For 7 crystals of space group R32, the table reports the volume per atom and maximum zone-centre phonon frequency without LO shift, computed at the SevenNet-l3i5 level in SevenNet. Mean atomic masses are derived from the formulas and do not depend on the calculations.

| crystal | volume per atom (Å³) | max. phonon at Γ, no LO shift (cm⁻¹) | mean atomic mass (u) |
|---|---|---|---|
| RbZn2BO3F2 | 17.911 | 1227.82 | 34.78 |
| CrAlWN3 | 9.271 | 647.75 | 50.81 |
| RbCd2BO3F2 | 21.564 | 1199.19 | 45.23 |
| RbHg2BO3F2 | 21.392 | 1195.85 | 64.83 |
| LaLuAl2O6 | 10.650 | 725.26 | 46.38 |
| MgSc2NbO6 | 12.218 | 663.74 | 30.31 |
| CaZrAl2O6 | 10.070 | 746.73 | 28.13 |

- A higher maximum zone-centre phonon frequency without LO shift goes, for most of the crystals, with a larger volume per atom.
- CaZrAl2O6 and MgSc2NbO6 run against the tendency: with a maximum zone-centre phonon frequency without LO shift of 746.73 cm⁻¹ against 663.74 cm⁻¹, CaZrAl2O6 has the higher maximum zone-centre phonon frequency without LO shift, whereas its volume per atom, 10.070 Å³ against 12.218 Å³, is smaller.
- For RbZn2BO3F2 17.911 Å³, RbCd2BO3F2 21.564 Å³, RbHg2BO3F2 21.392 Å³, where one element descends its group, the volume per atom follows no single direction.